## Crystals that contain sulfur: Debye temperature, volume per atom and shear modulus

Each row is one of 8 crystals that contain sulfur. The columns give the Debye temperature, volume per atom and shear modulus. These are calculated values (Stillinger-Weber, LAMMPS).

```
crystal               elastic Debye temperature (K)  volume per atom (Å³)  shear modulus (GPa)
Zn2Hg2SeS3 (Pmm2)                            223.49                  23.1                 22.9
Zn2Cd4Te3S3 (C2)                             253.73                  27.4                 28.4
Zn4Te3S (Cc)                                 258.28                  26.1                 28.3
Cd4TeS3 (Pmm2)                               280.98                  26.9                 33.7
Zn2Cd3TeSeS3 (P1)                            286.83                  24.9                 32.7
Cd5HgSeS5 (Cm)                               290.87                  25.4                 36.6
Zn6Cd6Te2SeS9 (P31m)                         317.02                  23.9                 37.0
ZnCd3SeS3 (Amm2)                             322.19                  24.3                 39.4
```

Compare the Debye temperature and shear modulus columns. Mostly, where the Debye temperature is higher, the shear modulus is higher too. Compare Zn4Te3S (Debye temperature 258.28 K, shear modulus 28.3 GPa) with Zn2Cd4Te3S3 (Debye temperature 253.73 K, shear modulus 28.4 GPa). Zn4Te3S has the higher Debye temperature, yet the lower shear modulus. The shear modulus is highest for ZnCd3SeS3 (39.4 GPa) and lowest for Zn2Hg2SeS3 (22.9 GPa).